**Crystals that contain zinc: effective hole mass, effective electron mass and minimum direct gap**

Listed below are 8 crystals that contain zinc together with their effective hole mass, effective electron mass and minimum direct gap. These values were obtained from calculations with WC performed in GPAW. The atomic positions and cell shapes were taken from an earlier relaxation with PBE.

| crystal | structure | hole mass (mₑ) | electron mass (mₑ) | minimum direct gap (eV) |
|---|---|---|---|---|
| Mg3Zn2Be3S8 | C2/m | 0.783 | 0.63 | 1.8 |
| ZnGeCl6 | R-3 | 0.918 | 0.52 | 1.3 |
| CdZnS2 | P3m1 | 0.359 | 0.13 | 1.1 |
| ZnSe | wurtzite | 0.232 | 0.08 | 1.0 |
| ZnPbSeS | P3m1 | 0.786 | 0.74 | 0.9 |
| ZnCd4HgS6 | Cm | 0.221 | 0.08 | 0.7 |
| ZnCdTe2 | R3m | 0.131 | 0.05 | 0.5 |
| Zn4Te3Se | P3m1 | 0.180 | 0.07 | 0.5 |

The effective hole mass and the minimum direct gap tended to rise together: where the effective hole mass was larger, the minimum direct gap was usually larger as well. This did not hold for ZnPbSeS and CdZnS2. The effective hole mass of ZnPbSeS, 0.786 mₑ, exceeded that of CdZnS2, 0.359 mₑ, but the minimum direct gap of ZnPbSeS was smaller, at 0.9 eV against 1.1 eV. The effective hole mass was almost equal for Mg3Zn2Be3S8 (0.783 mₑ) and ZnPbSeS (0.786 mₑ), whereas the minimum direct gap was 1.8 eV for the former and 0.9 eV for the latter.